We ran G0W0@PBEsol calculations in VASP on 15 crystals of three elements and collected their minimum direct gaps in the table below. Before these calculations, all structures had been relaxed with PBE. The mean atomic mass is not a calculated result. It follows directly from the formula.

```
crystal	mean atomic mass (u)	minimum direct gap (eV)
LiAlO2 (P3m1)	16.5	4.34
AlAgO2 (R-3m)	41.7	2.83
AlGa2P3 (I-4m2)	43.2	2.45
CaCdF4 (P4/mmm)	38.1	7.17
InPS3 (Immm)	48.4	2.82
KYS2 (R-3m)	48.0	4.57
NaMgAs (P6_3/mmc)	40.7	1.11
GaInP2 (P-4m2)	61.6	1.38
KNbO3 (R3m)	36.0	5.11
Cs2IBr (P4/mmm)	118.2	5.76
Cs2SnCl6 (Fm-3m)	66.4	5.23
AlGa2As3 (Imm2)	65.2	1.41
KBiS2 (R-3m)	78.0	2.47
ScInN2 (P4/nmm)	46.9	1.65
Si3SnO8 (C2/m)	27.6	5.33
```

In this table, the mean atomic mass and the minimum direct gap show no clear relation to each other. For Cs2SnCl6 the mean atomic mass is 66.4 u and the minimum direct gap is 5.23 eV. For AlGa2As3 the mean atomic mass is almost the same, 65.2 u, but the minimum direct gap is 1.41 eV.